The table below lists the minimum direct gap, mean nearest-neighbour distance and effective electron mass of 10 crystals that contain oxygen, all calculated with vdW-DF3-opt1 in Quantum ESPRESSO.

| crystal | structure | minimum direct gap (eV) | mean nearest-neighbour distance (Å) | electron mass (mₑ) |
|---|---|---|---|---|
| SnO2 | Pbca | 1.1 | 2.057 | 0.18 |
| GeO2 | Pbca | 1.8 | 1.881 | 0.22 |
| AlGaIn2O6 | P-6m2 | 2.1 | 1.967 | 0.23 |
| ScGaIn2O6 | P-6m2 | 1.9 | 2.034 | 0.24 |
| WO3 | P4/ncc | 1.2 | 1.839 | 0.28 |
| Ba3HfSn2O9 | P-3m1 | 2.7 | 2.241 | 0.29 |
| Ba3ZrSn2O9 | P-3m1 | 2.8 | 2.245 | 0.32 |
| Nb2O5 | C2/m | 2.9 | 1.866 | 0.60 |
| SrPtTeO6 | P312 | 2.3 | 2.041 | 0.73 |
| HfO2 | Pbca | 4.4 | 2.045 | 0.92 |

The minimum direct gap runs from 1.1 eV for SnO2 up to 4.4 eV for HfO2. As a rule, though with exceptions, the minimum direct gap is larger where the effective electron mass is larger. Compare WO3 and AlGaIn2O6: WO3 has an effective electron mass of 0.28 mₑ and AlGaIn2O6 one of 0.23 mₑ, so WO3 has the larger effective electron mass. Its minimum direct gap is smaller, though: 1.2 eV for WO3, 2.1 eV for AlGaIn2O6.